Table of volume per atom, density and band gap for crystals with the zinc-blende structure that contain iodine

Listed are 6 crystals with the zinc-blende structure that contain iodine with their volume per atom, density and band gap, as calculated by PBE in VASP. The densities here are likely slightly too low, since PBE usually gives volumes slightly larger than measured.

```
crystal  volume per atom (Å³)  density (g/cm³)  band gap (eV)
MgI                     47.78             2.63           0.00
BeI                     27.44             4.11           0.00
CdI                     49.29             4.03           0.00
CsI                     83.51             2.58           3.72
NaI                     45.96             2.71           3.78
KI                      63.84             2.16           3.89
```

A similar density does not imply a similar band gap: MgI and CsI, with 2.63 g/cm³ and 2.58 g/cm³, have a band gap of 0.00 eV and 3.72 eV, respectively. Crystals with a higher density tend to have a smaller band gap, though not without exceptions. The tendency does not hold for NaI compared with MgI. With density values of 2.71 g/cm³ and 2.63 g/cm³, their band gaps are 3.78 eV and 0.00 eV, so the band gap of NaI is larger.